# Computed density, formation energy and mean nearest-neighbour distance for a set of crystals of space group I4/mmm

The following table holds the density, formation energy and mean nearest-neighbour distance of 13 crystals of space group I4/mmm. The values come from calculations in VASP 6.6.1 with PBEsol.

| crystal | density (g/cm³) | formation energy (eV/atom) | mean nearest-neighbour distance (Å) |
|---|---|---|---|
| K2Na2Cl2O | 1.9 | −1.5068 | 2.427 |
| LiBrF | 3.4 | −1.7535 | 1.995 |
| Ge4PbS5 | 5.3 | −0.2831 | 2.559 |
| KFe2Sb2 | 5.9 | −0.0767 | 2.739 |
| Al3Fe4 | 5.9 | −0.2272 | 2.458 |
| Ag3ClF2 | 6.7 | −0.7124 | 2.315 |
| HfPb2Se4 | 7.7 | −0.6237 | 2.655 |
| Mn2NiPd | 8.6 | 0.0278 | 2.590 |
| Hg5Te4Se | 10.0 | −0.0655 | 2.907 |
| AlCo3Pb2 | 11.4 | 0.2799 | 2.616 |
| InAu3Bi2 | 12.9 | −0.0259 | 2.831 |
| Ag5AuPt6 | 16.8 | −0.0072 | 2.772 |
| Pt4BC | 17.5 | 0.4473 | 2.312 |

The density and the formation energy tend to rise together: where the density is higher, the formation energy is mostly higher as well. Compared with KFe2Sb2, HfPb2Se4 has a higher density (7.7 g/cm³ against 5.9 g/cm³) but a formation energy that is lower (−0.6237 eV/atom against −0.0767 eV/atom). This pair runs against the tendency. Of all entries, Pt4BC has the highest density (17.5 g/cm³) and K2Na2Cl2O the lowest density (1.9 g/cm³).